**Band gaps of crystals of space group Ima2**

We calculated the band gaps of 10 crystals of space group Ima2 with r2SCAN, using GPAW. The results are collected in the table. Unlike the other columns, the mean atomic mass followed directly from the formula.

```json
[
  {"crystal": "TeSeO4", "mean atomic mass (u)": 45.09, "band gap (eV)": 3.334},
  {"crystal": "MgSnTeSe", "mean atomic mass (u)": 87.40, "band gap (eV)": 0.519},
  {"crystal": "ZnSnN2", "mean atomic mass (u)": 53.03, "band gap (eV)": 0.000},
  {"crystal": "HfTaSi", "mean atomic mass (u)": 129.17, "band gap (eV)": 0.000},
  {"crystal": "TaNbSi", "mean atomic mass (u)": 100.65, "band gap (eV)": 0.000},
  {"crystal": "TaWSi", "mean atomic mass (u)": 130.96, "band gap (eV)": 0.000},
  {"crystal": "HfSiO4", "mean atomic mass (u)": 45.10, "band gap (eV)": 5.111},
  {"crystal": "Ba2In2O5", "mean atomic mass (u)": 64.92, "band gap (eV)": 1.340},
  {"crystal": "In2AsP", "mean atomic mass (u)": 83.88, "band gap (eV)": 0.491},
  {"crystal": "CdZnS2", "mean atomic mass (u)": 60.48, "band gap (eV)": 1.879}
]
```

- Taking only the 3 crystals that contain oxygen gave a mean band gap of 3.262 eV. The other crystals averaged 0.413 eV.
- In most cases, the crystals with the higher mean atomic mass showed the smaller band gap.
- The trend did not hold for MgSnTeSe and ZnSnN2: MgSnTeSe had the higher mean atomic mass (87.40 u, against 53.03 u for ZnSnN2), but its band gap, 0.519 eV, was larger than that of ZnSnN2, 0.000 eV.